Table of maximum atomic spin moments for crystals that contain hydrogen

Calculations with PBEsol in VASP gave maximum atomic spin moments for 8 crystals that contain hydrogen, as tabulated below. The mean atomic mass needs no calculation. It is fixed by the formula.

| crystal | mean atomic mass (u) | max. spin moment of an atom (μB) |
|---|---|---|
| NiHO2 (Cmcm) | 23 | 0.35 |
| Cu2H3ClO3 (P2_1/m) | 24 | 0.38 |
| CuPb2H4BrClO4 (P4mm) | 51 | 0.60 |
| CoNiH2 (P4/mmm) | 30 | 0.98 |
| NaMnH4 (Cmmm) | 14 | 2.84 |
| MnHO2 (Pnma) | 22 | 3.67 |
| MnH4Cl2O2 (C2/m) | 18 | 4.46 |
| GdYH2O4 (Pm) | 39 | 6.78 |

GdYH2O4 has the largest maximum atomic spin moment, 6.78 μB, and NiHO2 the smallest, 0.35 μB. In this table, mean atomic mass and maximum atomic spin moment show no clear relation.